Below are substitution energy and distance to the site's neighbours for 10 point defects in crystals that contain ruthenium. All values come from PBEsol calculations run in VASP 6.6.1.

| crystal | crystal structure | defect | substitution energy (eV) | mean distance to neighbours (Å) |
|---|---|---|---|---|
| HfIrRu2O8 | Immm | N-doped, cell of 24 atoms | 2.7 | 1.9706 |
| RuReB4 | P-6m2 | Cu-doped, cell of 24 atoms | 2.3 | 2.2069 |
| TiRuGe | P4/nmm | Zn-doped, cell of 24 atoms | 1.5 | 2.6931 |
| Ti2Al2RhRu3 | P4/mmm | Mn-doped, cell of 32 atoms | 1.2 | 2.7904 |
| Ti2TaNbRu4 | R-3m | W-doped, cell of 32 atoms | 1.1 | 2.6955 |
| YRu2Si2 | I4/mmm | Hf-doped, cell of 25 atoms | 0.9 | 3.1675 |
| Al6Ni2IrRu3 | P4mm | Cu-doped, cell of 24 atoms | 0.8 | 2.5931 |
| Ni2Ir3RuSi3 | P3m1 | Al-doped, cell of 36 atoms | 0.6 | 2.6350 |
| RuAs2 | Pnnm | Co-doped, cell of 24 atoms | 0.4 | 2.3952 |
| Co3Ru | P6_3/mmc | Pd-doped, cell of 24 atoms | 0.2 | 2.5261 |

Across these crystals, the distance to the site's neighbours varies without a clear dependence on the substitution energy. No crystal in the table exceeds the substitution energy of N-doped HfIrRu2O8, 2.7 eV, and none falls below that of Pd-doped Co3Ru, 0.2 eV.